Listed below are the electron affinity and band gap of 9 films with (010) faces that contain oxygen, as obtained from calculations at the PBE level with CP2K 2026.2. Prior to these calculations, all structures were relaxed with PBEsol.

| crystal | crystal structure | film | electron affinity (eV) | band gap (eV) |
|---|---|---|---|---|
| Ti2GeSnO8(010) | Immm | 9.8 Å | 6.544 | 0.90 |
| Pt2GeCO2(010) | Pc | 10.8 Å | 5.637 | 0.52 |
| TaAlO4(010) | C2/c | 5.0 Å | 3.657 | 3.14 |
| HfTiO4(010) | P2_1/m | 5.8 Å | 3.398 | 4.15 |
| Mg3Cd2O5(010) | Immm | 6.7 Å | 3.397 | 1.65 |
| Mg3ZnO4(010) | C2/m | 7.5 Å | 3.366 | 1.29 |
| ScTaO4(010) | P2/c | 11.4 Å | 2.966 | 4.04 |
| Sr2CuO3(010) | Immm | 7.8 Å | 2.837 | 0.77 |
| ZrO2(010) | P2_1/c | 10.4 Å | 1.459 | 2.15 |

Within this set, the electron affinity offers no reliable guide to the band gap.